### Table of crystals of space group P3m1 with density of states near the Fermi level and lattice parameter a

The following table holds density of states near the Fermi level and lattice parameter a of 9 crystals of space group P3m1, as computed with PBE+D3(BJ) in GPAW 26.7.0. The mean atomic mass is not a calculated result. It follows directly from the formula.

\begin{tabular}{lrrr}
\hline
crystal & DOS within 0.2 eV of the Fermi level (states/eV per atom) & a (Å) & mean atomic mass (u) \\
\hline
BiPTe & 0.1 & 4.08 & 122.52 \\
TaMoSe2S2 & 0.4 & 3.29 & 83.16 \\
WSnSe2S2 & 0.2 & 3.40 & 87.44 \\
ReWSe2S2 & 0.5 & 3.19 & 98.69 \\
TaMoTeS3 & 0.5 & 3.23 & 83.45 \\
ZrTeSe & 0.3 & 3.79 & 99.27 \\
TaReTeS3 & 1.0 & 3.35 & 98.49 \\
PtSnSe3S & 0.1 & 3.77 & 97.13 \\
Li2Ga2TeSe3 & 0.4 & 3.93 & 64.73 \\
\hline
\end{tabular}

The lattice parameter a spans from 3.19 Å for ReWSe2S2 to 4.08 Å for BiPTe. The table shows the density of states near the Fermi level mostly running against the lattice parameter a: larger lattice parameter a, lower density of states near the Fermi level. Compare Li2Ga2TeSe3 with WSnSe2S2: the lattice parameter a of Li2Ga2TeSe3 is larger (3.93 Å against 3.40 Å), and still its density of states near the Fermi level is higher, at 0.4 states/eV per atom against 0.2 states/eV per atom. Averaged over the 6 crystals that contain sulfur, the lattice parameter a is 3.37 Å, against 3.93 Å for the rest.